The table lists density and band gap for 12 crystals that contain oxygen, calculated with r2SCAN in VASP 6.6.1. The mean atomic mass is not a calculated result but follows from the formula.

| crystal | structure | mean atomic mass (u) | density (g/cm³) | band gap (eV) |
|---|---|---|---|---|
| Y2ScGaO6 | R3 | 39 | 5.131 | 4.9 |
| ScTaO4 | C2/c | 48 | 7.245 | 4.2 |
| SnSiO4 | Ima2 | 35 | 2.475 | 3.2 |
| ZrTiO4 | P-4m2 | 34 | 5.310 | 2.8 |
| BaO | P6_3/mmc | 77 | 5.124 | 2.5 |
| NaNbO3 | P4mm | 33 | 4.372 | 2.2 |
| RbScHf2O6 | P4/mmm | 58 | 6.545 | 1.8 |
| LuBi2IO4 | P4/mmm | 98 | 8.928 | 1.8 |
| ZrHfGe2O6 | P4mm | 51 | 6.149 | 1.7 |
| K3BrO | Pm-3m | 43 | 2.523 | 1.4 |
| LiAgBi2O6 | R3 | 63 | 7.635 | 0.0 |
| Ba2SrV3O9 | P-3m1 | 44 | 6.108 | 0.0 |

Broadly, a crystal with a higher density also has a higher mean atomic mass. This does not hold for ScTaO4 and BaO. Although ScTaO4 has the higher density (7.245 g/cm³ against 5.124 g/cm³), its mean atomic mass of 48 u is lower than the 77 u of BaO. The volume per atom explains why BaO is less dense than ScTaO4 despite its heavier atoms: 24.84 Å³ for BaO against 11.07 Å³ for ScTaO4. Likewise, ZrTiO4 has a higher density than K3BrO (5.310 g/cm³ versus 2.523 g/cm³) but a lower mean atomic mass (34 u versus 43 u). Although the atoms of K3BrO are heavier, K3BrO is the less dense of the two. Its volume per atom, 28.07 Å³, exceeds that of ZrTiO4, 10.58 Å³, and this accounts for the difference. LuBi2IO4 shows the highest density here (8.928 g/cm³), while SnSiO4 shows the lowest (2.475 g/cm³). The density of Y2ScGaO6 (5.131 g/cm³) is close to that of BaO (5.124 g/cm³), while the mean atomic masses differ clearly (39 u and 77 u).